**Table: mean nearest-neighbour distance and surface energy of films with (0001) faces**

Below are the mean nearest-neighbour distance and surface energy of 10 films with (0001) faces. None of these values is measured: each was calculated with MACE-MPA-0, using MACE.

```
crystal         crystal structure    film  mean nearest-neighbour distance (Å)  surface energy (J/m²)
Al2O3(0001)                  R-3c   8.7 Å                               1.8017                   1.56
Li5Sn2(0001)                 R-3m  13.2 Å                               2.7768                   0.65
LiFe6Ge4(0001)               R-3m  12.8 Å                               2.5059                   1.42
Mg3Sn(0001)              P6_3/mmc   7.7 Å                               3.1596                   0.47
In3Ag2(0001)                P-3m1   5.8 Å                               2.9365                   0.43
Zr(0001)                      hcp  15.4 Å                               3.1177                   1.46
BaPb3(0001)                  R-3m  22.6 Å                               3.4067                   0.30
TiNiO3(0001)                  R-3  13.8 Å                               1.8834                   1.88
CoIr2(0001)             CdI2 type  12.7 Å                               2.5778                   1.93
Ti2O3(0001)                  R-3c   6.9 Å                               1.9181                   1.18
```

CoIr2(0001) has the highest surface energy in the table, at 1.93 J/m², whereas the lowest surface energy belongs to BaPb3(0001), at 0.30 J/m². Crystals with a larger mean nearest-neighbour distance tend to have a lower surface energy, although the trend is not perfect. The trend does not hold everywhere. Compare Zr(0001) and Li5Sn2(0001), with a mean nearest-neighbour distance of 3.1177 Å and 2.7768 Å respectively. Although Zr(0001) has the larger mean nearest-neighbour distance, its surface energy of 1.46 J/m² is higher than the 0.65 J/m² found for Li5Sn2(0001).